Calculated values of density of states near the Fermi level and volume per atom are given below for 12 crystals of four elements. All were obtained with rev-vdW-DF2 using VASP.

```json
[
  {"crystal": "Nb2TeSe2S", "structure": "P3m1", "DOS within 0.2 eV of the Fermi level (states/eV per atom)": 1.055, "volume per atom (Å³)": 22.47},
  {"crystal": "ReMo2Se3S3", "structure": "Cm", "DOS within 0.2 eV of the Fermi level (states/eV per atom)": 0.595, "volume per atom (Å³)": 19.05},
  {"crystal": "GaInB2N4", "structure": "P3m1", "DOS within 0.2 eV of the Fermi level (states/eV per atom)": 0.566, "volume per atom (Å³)": 10.20},
  {"crystal": "NbPtTe2Se2", "structure": "P3m1", "DOS within 0.2 eV of the Fermi level (states/eV per atom)": 0.544, "volume per atom (Å³)": 24.63},
  {"crystal": "Al2CuPbS5", "structure": "P3m1", "DOS within 0.2 eV of the Fermi level (states/eV per atom)": 0.492, "volume per atom (Å³)": 18.69},
  {"crystal": "Sn2TeSe2S", "structure": "P3m1", "DOS within 0.2 eV of the Fermi level (states/eV per atom)": 0.478, "volume per atom (Å³)": 26.66},
  {"crystal": "Hf2TeSe2S", "structure": "P3m1", "DOS within 0.2 eV of the Fermi level (states/eV per atom)": 0.350, "volume per atom (Å³)": 25.25},
  {"crystal": "CdCuPb2O4", "structure": "P4mm", "DOS within 0.2 eV of the Fermi level (states/eV per atom)": 0.252, "volume per atom (Å³)": 16.22},
  {"crystal": "ZrCuGe2O5", "structure": "P3m1", "DOS within 0.2 eV of the Fermi level (states/eV per atom)": 0.229, "volume per atom (Å³)": 14.89},
  {"crystal": "HfWSnSe6", "structure": "P3m1", "DOS within 0.2 eV of the Fermi level (states/eV per atom)": 0.221, "volume per atom (Å³)": 23.78},
  {"crystal": "ZrHfTeSe3", "structure": "P3m1", "DOS within 0.2 eV of the Fermi level (states/eV per atom)": 0.204, "volume per atom (Å³)": 26.18},
  {"crystal": "Cd2CuCl2O2", "structure": "I4/mmm", "DOS within 0.2 eV of the Fermi level (states/eV per atom)": 0.170, "volume per atom (Å³)": 15.28}
]
```

The density of states near the Fermi level and the volume per atom do not appear to be related in any clear way here. The highest density of states near the Fermi level in the table is found for Nb2TeSe2S (1.055 states/eV per atom), the lowest for Cd2CuCl2O2 (0.170 states/eV per atom). For the 3 crystals that contain oxygen, the density of states near the Fermi level averages 0.217 states/eV per atom, whereas the remaining crystals average 0.501 states/eV per atom.